### Calculated elastic constant C12, Debye temperature and volume per atom for crystals of space group P3m1

Using UPET and the PET-OMat-S method, we computed the elastic constant C12, Debye temperature and volume per atom for 9 crystals of space group P3m1, and the table gathers them in one place.

| crystal | C12 (GPa) | elastic Debye temperature (K) | volume per atom (Å³) |
|---|---|---|---|
| Mg4Te2SeS | 32.17 | 221.2 | 29.476 |
| AlGa3SbAs3 | 34.01 | 290.8 | 25.430 |
| Cd2HgSe2S | 34.66 | 177.0 | 28.904 |
| Al2CS | 65.21 | 625.2 | 15.702 |
| CoAuSn2 | 69.31 | 216.5 | 20.092 |
| FePdPt | 121.79 | 312.0 | 14.486 |
| HfMoN2 | 122.57 | 535.9 | 11.076 |
| FeNiPt | 143.24 | 357.9 | 13.057 |
| FeNi2Ir3 | 176.59 | 387.1 | 12.873 |

The Debye temperature ranges from 177.0 K for Cd2HgSe2S up to 625.2 K for Al2CS. Crystals with a higher Debye temperature tend to have a smaller volume per atom. One exception is Al2CS. Its Debye temperature of 625.2 K is higher than the 357.9 K of FeNiPt, but its volume per atom, at 15.702 Å³, is larger than that of FeNiPt, at 13.057 Å³.